Crystals that contain manganese and their calculated net spin moments per atom

The table lists the net spin moments per atom of 16 crystals that contain manganese, as calculated with revPBE in GPAW. Prior to the calculations, each crystal structure had been relaxed with PBE. The mean atomic mass is given by the formula of each crystal and does not come from the calculations.

```
crystal,structure,mean atomic mass (u),net moment per atom (μB)
MnFeNi2,P4/mmm,57.04,1.868
MnCo2Pt,P4mm,91.97,1.704
Mn2NiAuBi2,R3m,130.58,1.498
Mn2NiAuSb2,R3m,101.51,1.495
Mn2SO4,P2/c,29.42,1.428
MnFeNi9Pt,P4mm,69.51,1.012
MnIn2Co,P4/mmm,85.88,1.010
MnWO4,Cmmm,50.46,0.729
MnAlInCo,Imma,63.92,0.637
Mn3FeSi4,R3,41.62,0.355
TiMnCd2O6,P4/mmm,42.36,0.302
MnZnAl9W,P-6m2,45.58,0.112
MnS,Cmc2_1,43.50,0.000
MnCoF4,Cmm2,31.64,0.000
MnGeO4,Cmmm,31.93,0.000
LiMnO2,Pmmn,23.47,0.000
```

The table shows a tendency for the net spin moment per atom to be larger in crystals whose mean atomic mass is higher. One exception concerns MnZnAl9W and Mn2SO4. The mean atomic mass is higher for MnZnAl9W (45.58 u) than for Mn2SO4 (29.42 u), while the net spin moment per atom of MnZnAl9W, at 0.112 μB, is smaller than that of Mn2SO4, at 1.428 μB.